### Single layers that contain selenium: band gap and mean nearest-neighbour distance

For 8 single layers that contain selenium, the table lists band gap and mean nearest-neighbour distance as calculated at the PBEsol+D3(BJ) level in SIESTA.

```
crystal      band gap (eV)  mean nearest-neighbour distance (Å)
GaSe                 2.315                               2.4524
GaInSe2              1.801                               2.5579
Bi6Te5Se3S           1.115                               2.9830
Ga2In2TeSe3          1.254                               2.5354
Bi2Te2Se             1.199                               3.0034
BiSbSe3              0.800                               2.8609
In4TeSe2S            1.559                               2.6329
Bi2SeS2              1.103                               2.8215
```

I find the largest value of band gap for GaSe, 2.315 eV, and the smallest for BiSbSe3, 0.800 eV. As a rule, a larger band gap goes with a smaller mean nearest-neighbour distance here, with some exceptions. Bi2Te2Se and BiSbSe3 go against this: Bi2Te2Se has the larger band gap of the two (1.199 eV against 0.800 eV), yet its mean nearest-neighbour distance is larger (3.0034 Å against 2.8609 Å). Averaged over the 4 crystals that contain bismuth, the band gap is 1.054 eV. For the rest it is 1.732 eV.